# A look at density, formation energy and volume per atom in crystals that contain lead

Calculations with WC, run in SIESTA, supplied the density, formation energy and volume per atom of the 14 crystals that contain lead collected in the table below. The mean atomic mass does not come from the calculations at all but simply from the composition in the formula.

\begin{tabular}{lrrrr}
\hline
crystal & density (g/cm³) & mean atomic mass (u) & formation energy (eV/atom) & volume per atom (Å³) \\
\hline
Ge9Pb (R3m) & 5.66 & 86 & 0.0907 & 25.25 \\
La8Sn5Pb (I-4) & 6.91 & 137 & -0.7589 & 32.82 \\
SnPbTeS (R3m) & 7.00 & 121 & -0.4514 & 28.79 \\
BaZr2PbO6 (Amm2) & 7.08 & 62 & -3.0741 & 14.60 \\
La2GePbO6 (P4/mmm) & 7.48 & 65 & -1.9348 & 14.50 \\
SrSn2Pb (P4/mmm) & 7.60 & 133 & -0.4799 & 29.08 \\
PbTiO3 (cubic perovskite) & 8.28 & 61 & -2.4900 & 12.16 \\
KPb3 (R-3m) & 8.56 & 165 & -0.1271 & 32.02 \\
NbSnPb2O6 (I4/m) & 8.57 & 72 & -1.8477 & 13.99 \\
ScTaPb2O6 (P4/mmm) & 9.21 & 74 & -2.5739 & 13.27 \\
VPb3N3 (Cmcm) & 9.25 & 102 & -0.0037 & 18.33 \\
Au2SnPbO4 (P-3m1) & 9.53 & 98 & -0.6550 & 17.08 \\
BaPb3 (R-3m) & 9.54 & 190 & -0.4656 & 33.01 \\
HfPbO3 (Amm2) & 10.21 & 87 & -2.7006 & 14.11 \\
\hline
\end{tabular}

At one end of the range stands Ge9Pb, whose formation energy of 0.0907 eV/atom is the highest here. At the other end is BaZr2PbO6, with -3.0741 eV/atom. As a rule, crystals with a larger volume per atom here also have a higher formation energy, though the pattern is not without exceptions.

La8Sn5Pb and VPb3N3 go against the tendency: La8Sn5Pb has the larger volume per atom of the two (32.82 Å³ against 18.33 Å³), while its formation energy is lower (-0.7589 eV/atom against -0.0037 eV/atom). Taken as a group, the 7 crystals that contain oxygen reach an average formation energy of -2.1823 eV/atom, whereas the rest average -0.3137 eV/atom.

Calculations of this kind cannot tell whether all of these crystals can actually be made, and some of them exist only on paper.